This table lists 16 hafnium-doped crystals together with their distance to the site's neighbours and change in volume per atom, each computed with SevenNet-0+D3(BJ) as implemented in SevenNet.

```
crystal    crystal structure                      defect  mean distance to neighbours (Å)  change in volume (%)
LuTa2InO8                 P2  Hf-doped, cell of 48 atoms                             2.11                -0.536
SnS2               CdI2 type  Hf-doped, cell of 27 atoms                             2.55                -1.246
YAsO4                 I4_1/a  Hf-doped, cell of 24 atoms                             2.24                -2.667
NaScSe2O6               Pnma  Hf-doped, cell of 40 atoms                             2.08                -0.365
InAs             zinc blende  Hf-doped, cell of 54 atoms                             2.56                -0.233
YScTa2O8                  P2  Hf-doped, cell of 48 atoms                             2.11                -0.109
K2TaNbO6                 R3m  Hf-doped, cell of 40 atoms                             2.08                 1.135
Li2TaNbO6                 R3  Hf-doped, cell of 40 atoms                             2.07                 0.601
Y2AlGaO6                  R3  Hf-doped, cell of 40 atoms                             2.12                -1.041
BaTiO3                   R3m  Hf-doped, cell of 35 atoms                             2.04                 1.340
TiSiC2                P6_3mc  Hf-doped, cell of 32 atoms                             2.12                 1.236
ScAlGaN3                P3m1  Hf-doped, cell of 24 atoms                             2.19                 0.271
YScInN3                 P3m1  Hf-doped, cell of 24 atoms                             2.25                -1.986
TaNb2N3                   Cm  Hf-doped, cell of 36 atoms                             2.23                 0.502
Sc2TaNbO8                 P2  Hf-doped, cell of 24 atoms                             2.09                 0.377
LiTaO3                   R3c  Hf-doped, cell of 40 atoms                             2.07                 0.622
```

On the whole, the data show an inverse tendency, with a smaller distance to the site's neighbours mostly found alongside a larger change in volume per atom. Hf-doped TiSiC2 and Hf-doped NaScSe2O6 run counter to this tendency. The change in volume per atom of Hf-doped TiSiC2 (1.236 %) exceeds that of Hf-doped NaScSe2O6 (-0.365 %), whereas the distance to the site's neighbours of Hf-doped TiSiC2 (2.12 Å) is larger than that of Hf-doped NaScSe2O6 (2.08 Å). Another deviation concerns Hf-doped TaNb2N3 and Hf-doped LuTa2InO8. Although the change in volume per atom of Hf-doped TaNb2N3 is larger (0.502 % versus -0.536 %), its distance to the site's neighbours is larger (2.23 Å versus 2.11 Å). The mean change in volume per atom is -1.451 % for the 4 crystals that contain yttrium and 0.309 % for all others.